The table below lists band gap, effective electron mass, volume per atom and density for 10 crystals that contain potassium, all calculated with PBEsol in VASP 6.6.1.

```
crystal     structure  band gap (eV)  electron mass (mₑ)  volume per atom (Å³)  density (g/cm³)
K4CdAs2          R-3m           0.64               0.228                37.516              2.6
KAu3Se2         P-3m1           0.84               0.277                26.980              8.1
CsKZnSe2        P-4m2           0.71               0.286                31.225              4.2
KSn2BiO6       P4/mmm           1.59               0.346                13.327              7.2
KTlPb2I6         Amm2           2.12               0.373                40.283              5.9
KMgBO3       P6_3/mmc           4.08               0.452                10.977              3.1
K6NbAsSe8          R3           1.33               0.545                30.936              3.5
K3Nb3B2O12       P31m           2.35               0.612                13.168              3.8
K4PbI6           Pbam           3.04               0.807                40.556              4.2
K3Sb2Cl9         P321           2.32               0.917                32.020              2.5
```

On the whole, crystals with a larger band gap also have a larger effective electron mass, though not every pair follows this. KMgBO3 and K3Sb2Cl9 don't fit this. The band gap of KMgBO3 is larger (4.08 eV vs. 2.32 eV), but its effective electron mass of 0.452 mₑ is smaller than the 0.917 mₑ of K3Sb2Cl9. Likewise for KTlPb2I6 and K6NbAsSe8: with 2.12 eV against 1.33 eV, KTlPb2I6 has the larger band gap, yet KTlPb2I6 is the one whose effective electron mass is smaller (0.373 mₑ vs. 0.545 mₑ). K3Nb3B2O12 and K3Sb2Cl9 have nearly the same band gap (2.35 eV and 2.32 eV) but clearly different effective electron masses: 0.612 mₑ and 0.917 mₑ.